Computed elastic constant C11, shear modulus and elastic constant C13 for a set of crystals of four elements

Listed here are 20 crystals of four elements together with their elastic constant C11, shear modulus and elastic constant C13, as calculated in UPET 0.3.1 at the PET-OMat-S level.

| crystal | C11 (GPa) | shear modulus (GPa) | C13 (GPa) |
|---|---|---|---|
| GaInBiP (R3m) | 83 | 24.0 | 19.8 |
| TiAlAgRu (I-4m2) | 182 | 28.9 | 114.2 |
| Ba2TaAlSe6 (P4/mmm) | 113 | 30.4 | 35.4 |
| Ba2AgAuP2 (P-6m2) | 113 | 31.2 | 31.7 |
| Al3GaIn2As6 (P3m1) | 104 | 32.6 | 28.1 |
| CoNiRu2Si8 (P4mm) | 186 | 44.2 | 144.3 |
| Li3Ni3RuO8 (R-3m) | 206 | 44.9 | 37.9 |
| LaMgBN (P4/nmm) | 140 | 45.5 | 39.5 |
| TiMn2SnO6 (R3) | 257 | 51.6 | 87.7 |
| Mn3Ni3AsP2 (P-62m) | 213 | 56.9 | 102.8 |
| KGdCr2O6 (P4/mmm) | 182 | 61.2 | 110.4 |
| MnAl2ReSi2 (P-4m2) | 223 | 62.0 | 91.9 |
| AlB2PN2 (P3m1) | 307 | 65.8 | 63.8 |
| Ti2Mo2CN (I-4m2) | 412 | 81.1 | 123.2 |
| ZnGa6SiN8 (P-42m) | 261 | 106.1 | 124.6 |
| La2AlFeO6 (P4/mmm) | 254 | 108.9 | 60.6 |
| Ti5TaSi2C4 (P-3m1) | 343 | 127.4 | 116.5 |
| ZrHfTiN3 (I4mm) | 449 | 137.9 | 127.7 |
| HfNbAl3C4 (P-6m2) | 394 | 140.9 | 101.3 |
| TiNbCr2N2 (P4mm) | 436 | 144.5 | 156.8 |

Where the elastic constant C11 is higher, the shear modulus is usually higher too, although the relation is not strict. TiAlAgRu does not follow this pattern: its elastic constant C11 is higher than that of Al3GaIn2As6 (182 GPa against 104 GPa), yet its shear modulus is lower (28.9 GPa against 32.6 GPa). Some of the crystals here exist only on paper, and calculations of this sort cannot show which of them can be made.